**Calculated maximum atomic spin moments of crystals of three elements**

We calculated the maximum atomic spin moments of 10 crystals of three elements with HSE06, using VASP 6.6.1, and the results are given below. Structural relaxation had been done separately, with PBEsol. The mean atomic mass needed no calculation beyond the formula.

```json
[
  {"crystal": "SrMnPb2", "structure": "P4/nmm", "mean atomic mass (u)": 139.2, "max. spin moment of an atom (μB)": 4.3},
  {"crystal": "CsFeSb", "structure": "P4/nmm", "mean atomic mass (u)": 103.5, "max. spin moment of an atom (μB)": 3.1},
  {"crystal": "MnCdSe2", "structure": "Cm", "mean atomic mass (u)": 81.3, "max. spin moment of an atom (μB)": 4.4},
  {"crystal": "VGe2Sn", "structure": "P-4m2", "mean atomic mass (u)": 78.7, "max. spin moment of an atom (μB)": 1.5},
  {"crystal": "MnAlRu2", "structure": "Heusler", "mean atomic mass (u)": 71.0, "max. spin moment of an atom (μB)": 3.5},
  {"crystal": "BiFeO3", "structure": "cubic perovskite", "mean atomic mass (u)": 62.6, "max. spin moment of an atom (μB)": 4.3},
  {"crystal": "Mn4Se3S", "structure": "P-43m", "mean atomic mass (u)": 61.1, "max. spin moment of an atom (μB)": 4.5},
  {"crystal": "MnGeS2", "structure": "P4/mmm", "mean atomic mass (u)": 47.9, "max. spin moment of an atom (μB)": 4.4},
  {"crystal": "Nb2MnO6", "structure": "P4_2/mnm", "mean atomic mass (u)": 37.4, "max. spin moment of an atom (μB)": 4.5},
  {"crystal": "Al2NiS4", "structure": "C2/m", "mean atomic mass (u)": 34.4, "max. spin moment of an atom (μB)": 1.5}
]
```

Across the table, the 6 crystals that contain manganese had a mean maximum atomic spin moment of 4.3 μB, and the others one of 2.6 μB. Across the table, the mean atomic mass gave no clear indication of the maximum atomic spin moment.